### Table of minimum optical phonon frequency, elastic constant C11, lattice parameter a and maximum atomic spin moment for crystals of space group Fm-3m that contain oxygen

The table lists the minimum optical phonon frequency, elastic constant C11, lattice parameter a and maximum atomic spin moment of 12 crystals of space group Fm-3m that contain oxygen, all calculated with PBEsol in the unnamed code.

| crystal | min. optical phonon at Γ (cm⁻¹) | C11 (GPa) | a (Å) | max. spin moment of an atom (μB) |
|---|---|---|---|---|
| Ca2GaOsO6 | −225.40 | 311 | 7.70 | 1.066 |
| Sr2VReO6 | 86.29 | 362 | 7.75 | 0.324 |
| Ba2AlRuO6 | 136.65 | 268 | 7.85 | 1.459 |
| Ba2AlOsO6 | 136.04 | 268 | 7.87 | 1.101 |
| KBaTi2O6 | −111.66 | 314 | 7.89 | 0.147 |
| Ba2TiRuO6 | 128.26 | 327 | 7.94 | 1.020 |
| Sr2ScRuO6 | −122.75 | 320 | 7.94 | 1.308 |
| Ba2GaOsO6 | 127.77 | 259 | 7.96 | 1.227 |
| Ba2RuSnO6 | 52.13 | 299 | 8.11 | 1.084 |
| Ba2ZrRuO6 | 113.97 | 345 | 8.14 | 1.052 |
| Ba2FeBiO6 | 56.85 | 255 | 8.24 | 2.402 |
| Ba2TlRuO6 | −146.61 | 231 | 8.30 | 1.629 |

Of the crystals in the table, Sr2VReO6 has the highest elastic constant C11, at 362 GPa, and Ba2TlRuO6 the lowest, at 231 GPa. The elastic constant C11 and the maximum atomic spin moment broadly run against each other: crystals whose elastic constant C11 is higher mostly have a smaller maximum atomic spin moment. Sr2ScRuO6 and Ba2RuSnO6 do not fit the pattern. With 320 GPa, Sr2ScRuO6 has a higher elastic constant C11 than Ba2RuSnO6 with 299 GPa, yet the maximum atomic spin moment of Sr2ScRuO6 (1.308 μB) is larger than that of Ba2RuSnO6 (1.084 μB). Ca2GaOsO6 and KBaTi2O6 have almost the same elastic constant C11 (311 GPa and 314 GPa) but a clearly different maximum atomic spin moment (1.066 μB and 0.147 μB). Any negative phonon frequency in the table is to be read as an imaginary frequency. It indicates that the structure is unstable in this form.